# Mean nearest-neighbour distance, electron affinity and band gap computed for films with (110) faces

The table below lists the mean nearest-neighbour distance, electron affinity and band gap of 8 films with (110) faces, all calculated with r2SCAN in VASP.

<table>
<tr><th>crystal</th><th>crystal structure</th><th>film</th><th>mean nearest-neighbour distance (Å)</th><th>electron affinity (eV)</th><th>band gap (eV)</th></tr>
<tr><td>TiSnS4(110)</td><td>Imma</td><td>5.0 Å</td><td>2.349</td><td>5.080</td><td>1.19</td></tr>
<tr><td>GaAs(110)</td><td>zinc blende</td><td>16.0 Å</td><td>2.442</td><td>3.952</td><td>1.19</td></tr>
<tr><td>BeSe(110)</td><td>zinc blende</td><td>9.1 Å</td><td>2.191</td><td>3.539</td><td>2.74</td></tr>
<tr><td>Mg2Si(110)</td><td>antifluorite</td><td>11.2 Å</td><td>2.703</td><td>3.477</td><td>0.60</td></tr>
<tr><td>AlN(110)</td><td>zinc blende</td><td>7.8 Å</td><td>1.836</td><td>2.791</td><td>2.84</td></tr>
<tr><td>SrCaPCl(110)</td><td>P4/mmm</td><td>12.1 Å</td><td>2.879</td><td>2.447</td><td>1.04</td></tr>
<tr><td>SrS(110)</td><td>rock salt</td><td>4.2 Å</td><td>2.812</td><td>1.587</td><td>3.20</td></tr>
<tr><td>KCl(110)</td><td>CsCl type</td><td>7.9 Å</td><td>3.239</td><td>0.804</td><td>5.00</td></tr>
</table>

At one end of the range sits KCl(110), whose mean nearest-neighbour distance is 3.239 Å, and at the other end sits AlN(110), with 1.836 Å. There is a general tendency for the electron affinity to be smaller where the mean nearest-neighbour distance is larger. GaAs(110) and AlN(110) go against this tendency: with a mean nearest-neighbour distance of 2.442 Å, GaAs(110) exceeds AlN(110) (1.836 Å) in this respect, yet its electron affinity, 3.952 eV, is larger than that of AlN(110), 2.791 eV.